**Table of band gap and mean nearest-neighbour distance for crystals that contain caesium**

Calculations with PBEsol in VASP gave the band gap and mean nearest-neighbour distance listed here for 9 crystals that contain caesium.

```
crystal,structure,band gap (eV),mean nearest-neighbour distance (Å)
CsAl2AgO4,P-6m2,0.00,2.07
Cs2WBr3Cl3,R3m,0.00,2.70
CsB3C5,Amm2,0.00,1.66
Cs4PdPt,R-3m,0.77,3.47
CsLuCdTe3,Cmcm,1.34,3.00
CsPbI2Br,Pmmm,2.07,3.28
CsPbI3,Pnma,2.39,3.29
CsMgBr3,R-3m,3.70,2.88
Cs4IBr3,Im-3m,4.10,3.75
```

On the whole, the band gap rose with the mean nearest-neighbour distance, though not in every case. One exception was Cs4PdPt: its mean nearest-neighbour distance was larger than that of CsMgBr3 (3.47 Å against 2.88 Å), yet its band gap was smaller (0.77 eV against 3.70 eV). Averaged over the 3 crystals that contain iodine, the band gap was 2.85 eV, compared with 0.97 eV for the others.